# Crystals of space group Pm that contain silicon: mean nearest-neighbour distance and lattice parameter b

Calculated with SCAN in VASP, the mean nearest-neighbour distance and lattice parameter b of 14 crystals of space group Pm that contain silicon are listed here.

```
crystal       mean nearest-neighbour distance (Å)  b (Å)
SiGe5Sb8                                    2.650   4.04
Ta2W2Si5Ge3                                 2.629   4.62
SiGeSn3                                     2.598   4.38
W2Mo2Si5Ge3                                 2.585   4.58
V2W2Si5Ge3                                  2.559   4.53
Zr2HfNbSi4                                  2.559   3.74
ZrNbRu2Si2                                  2.529   3.74
Ti2PtIrSi4                                  2.502   3.96
PdPtSiGe                                    2.427   3.60
PdPt3Si3Ge                                  2.412   3.59
Si5Ge7                                      2.389   3.94
Ni3PdSi3Ge                                  2.293   3.38
NbSi2Sn2PbC2                                2.204   3.08
SiGe5N8                                     1.811   3.06
```

At the ends of the lattice parameter b range stand SiGe5N8, with 3.06 Å, and Ta2W2Si5Ge3, with 4.62 Å. Crystals with a larger lattice parameter b mostly have a larger mean nearest-neighbour distance as well. W2Mo2Si5Ge3 and SiGe5Sb8 go against this tendency. The lattice parameter b of W2Mo2Si5Ge3 is 4.58 Å and that of SiGe5Sb8 is 4.04 Å, but the mean nearest-neighbour distance of W2Mo2Si5Ge3, 2.585 Å, is smaller than that of SiGe5Sb8, 2.650 Å. Ti2PtIrSi4 and Zr2HfNbSi4 are also an exception: Ti2PtIrSi4 has the larger lattice parameter b (3.96 Å against 3.74 Å), yet its mean nearest-neighbour distance is smaller (2.502 Å against 2.559 Å). Averaged over the 3 crystals that contain tungsten, the lattice parameter b is 4.58 Å, against 3.68 Å for the rest.